Below are 15 point defects in crystals that contain arsenic with their maximum shift of a host atom and defect formation energy. All values were calculated in VASP at the PBE level.

| crystal | crystal structure | defect | max. shift of a host atom (Å) | defect formation energy (eV) |
|---|---|---|---|---|
| Li4ZnCd3As4 | P-43m | As vacancy, cell of 23 atoms | 0.432 | 2.21 |
| ScAs | rock salt | Li interstitial, cell of 33 atoms | 0.201 | 0.54 |
| Al2AsP | R3m | P-on-As antisite, cell of 52 atoms | 0.068 | -0.31 |
| Bi7AsSe4 | P3m1 | Se vacancy (site 1 of 4), cell of 35 atoms | 0.250 | 0.47 |
| Al2Ga2As3P | P3m1 | P interstitial, cell of 33 atoms | 1.237 | 2.55 |
| AlInSbAs | Pmm2 | Al vacancy, cell of 31 atoms | 0.461 | 2.70 |
| Al6As3PN2 | P31m | N vacancy, cell of 35 atoms | 0.588 | 3.18 |
| Al2GaAsP2 | Cm | P vacancy (site 2 of 4), cell of 23 atoms | 0.558 | 3.62 |
| MgSnAs2 | R3m | H interstitial, cell of 29 atoms | 0.297 | 0.52 |
| Ga2AsN | P3m1 | As interstitial, cell of 37 atoms | 1.069 | 1.65 |
| AlIn2SbAs2 | Imm2 | Sb vacancy, cell of 29 atoms | 0.667 | 2.26 |
| Al4SbAs2P | Pm | As vacancy (site 2 of 2), cell of 31 atoms | 0.871 | 3.11 |
| TiAs | P6_3/mmc | As vacancy (site 2 of 2), cell of 31 atoms | 0.132 | 1.52 |
| GaIn3Sb2As2 | P-4m2 | Sb vacancy, cell of 31 atoms | 0.539 | 2.22 |
| AlIn4As5 | R3m | As-on-In antisite (site 3 of 4), cell of 30 atoms | 0.036 | 1.52 |

There is a general tendency here for a higher defect formation energy to go with a larger maximum shift of a host atom. The trend fails for the Al vacancy in AlInSbAs and the As interstitial in Ga2AsN. Although the defect formation energy of the Al vacancy in AlInSbAs is higher (2.70 eV, against 1.65 eV), its maximum shift of a host atom is smaller, at 0.461 Å against 1.069 Å. The P vacancy in Al2GaAsP2 and the P interstitial in Al2Ga2As3P likewise break the pattern. Although the defect formation energy of the P vacancy in Al2GaAsP2 is higher (3.62 eV against 2.55 eV), its maximum shift of a host atom is smaller (0.558 Å against 1.237 Å). Range of defect formation energy: from -0.31 eV for the P-on-As antisite in Al2AsP up to 3.62 eV for the P vacancy in Al2GaAsP2.

Defects are neutral. Energies refer to atoms exchanged with the pure elements.